Below are the ionisation energy, band gap and electron affinity of 8 films that contain lithium. We calculated them with PBEsol+D3(BJ), using GPAW. The geometries come from an earlier relaxation with PBEsol.

| crystal | crystal structure | film | ionisation energy (eV) | band gap (eV) | electron affinity (eV) |
|---|---|---|---|---|---|
| LiMgN(101) | P4_2/mmc | 11.5 Å | 3.2 | 1.280 | 1.936 |
| LiInSe2(110) | I-42d | 8.4 Å | 5.8 | 1.868 | 3.979 |
| LiZnP(110) | – | 8 Å, Li at the surface | 4.0 | 1.276 | 2.773 |
| Li5BrCl4(010) | Immm | 7.7 Å | 6.0 | 5.043 | 0.935 |
| LiBr(11-20) | – | 8 Å, Br at the surface | 7.2 | 5.044 | 2.163 |
| Li2BrF(11-20) | – | 8 Å, F at the surface | 6.4 | 4.875 | 1.475 |
| KLiZnS2(100) | I-4m2 | 3.9 Å | 4.8 | 2.620 | 2.163 |
| NaLiH4N2(010) | Fdd2 | 8.4 Å | 4.0 | 2.338 | 1.689 |

Crystals with a higher ionisation energy tend to have a larger band gap as well. The rule is not strict. Compare LiInSe2(110) and KLiZnS2(100). LiInSe2(110) has the higher ionisation energy, 5.8 eV against 4.8 eV. But its band gap, 1.868 eV, is smaller than the 2.620 eV of KLiZnS2(100). The ionisation energy ranges from 3.2 eV for LiMgN(101) to 7.2 eV for LiBr(11-20). For the 3 crystals that contain bromine, the ionisation energy averages 6.5 eV. For all the others it averages 4.4 eV.